### A table of net spin moment per atom and density of states near the Fermi level for crystals of two elements

For 9 crystals of two elements, we calculated the net spin moment per atom and density of states near the Fermi level using LDA as implemented in GPAW, and the results are collected here. The crystal structures were relaxed beforehand with PBE+D3(BJ). Unlike the other columns, the mean atomic mass follows from the composition.

| crystal | structure | net moment per atom (μB) | mean atomic mass (u) | DOS within 0.2 eV of the Fermi level (states/eV per atom) |
|---|---|---|---|---|
| CuCl2 | R-3m | 0.0 | 44.8 | 1.93 |
| CoI2 | P4/mmm | 0.8 | 104.2 | 1.90 |
| CuCl2 | CdI2 type | 0.3 | 44.8 | 1.28 |
| VS2 | P6_3/mmc | 0.0 | 38.4 | 0.98 |
| VTe2 | CdI2 type | 0.1 | 102.0 | 0.88 |
| FeTe | P4/nmm | 1.0 | 91.7 | 0.86 |
| VSe2 | CdI2 type | 0.0 | 69.6 | 0.79 |
| TiBr3 | R-3 | 0.2 | 71.9 | 0.72 |
| MoBr3 | P6_3/mcm | 0.5 | 83.9 | 0.25 |

- For the 3 crystals that contain vanadium, the net spin moment per atom averages 0.0 μB. The other crystals average 0.5 μB.
- The net spin moment per atom and the mean atomic mass broadly rise together: where the net spin moment per atom is larger, the mean atomic mass is mostly higher.
- For CuCl2 (CdI2 type) and VTe2 the pattern is reversed: CuCl2 (CdI2 type) leads in net spin moment per atom (0.3 μB against 0.1 μB), yet its mean atomic mass is lower (44.8 u against 102.0 u).